For 12 crystals of three elements, the mean nearest-neighbour distance and formation energy were computed with PBE using GPAW, and the results are given in the table. As a quantity determined by the formula, the mean atomic mass is not among the calculated results.

```
crystal              mean atomic mass (u)  mean nearest-neighbour distance (Å)  formation energy (eV/atom)
Ti2N2O (Cmc2_1)                      27.9                                 1.86                     -1.8036
Si3Ge2Sn3 (P1)                       73.2                                 2.51                      0.2490
AlB2As3 (R32)                        45.6                                 2.05                      0.3793
KHg4As3 (P4/mmm)                    133.3                                 2.88                     -0.0293
Ti3W2Si3 (P6_3/mcm)                  74.4                                 2.55                     -0.5715
CuIr2S4 (spinel)                     82.3                                 2.35                     -0.3825
In4AsP3 (P-43m)                      78.4                                 2.59                     -0.2511
Zn6AlSb (R-3m)                       67.6                                 2.67                      0.1095
ZrMoSi (Fmmm)                        71.8                                 2.64                     -0.5209
NiPdSn2 (P-3m1)                     100.6                                 2.65                     -0.3713
Cd2TeSe (C2/m)                      107.8                                 2.81                     -0.3735
Ga4BiSb3 (Amm2)                     106.6                                 2.70                     -0.1258
```

Values of the mean nearest-neighbour distance extend from 2.88 Å in the case of KHg4As3 to 1.86 Å in the case of Ti2N2O. Crystals with a higher mean atomic mass generally have a larger mean nearest-neighbour distance as well. Against this tendency, the mean nearest-neighbour distance of CuIr2S4 is smaller than that of Zn6AlSb, 2.35 Å as opposed to 2.67 Å, even though CuIr2S4 has the higher mean atomic mass of the two (82.3 u as opposed to 67.6 u).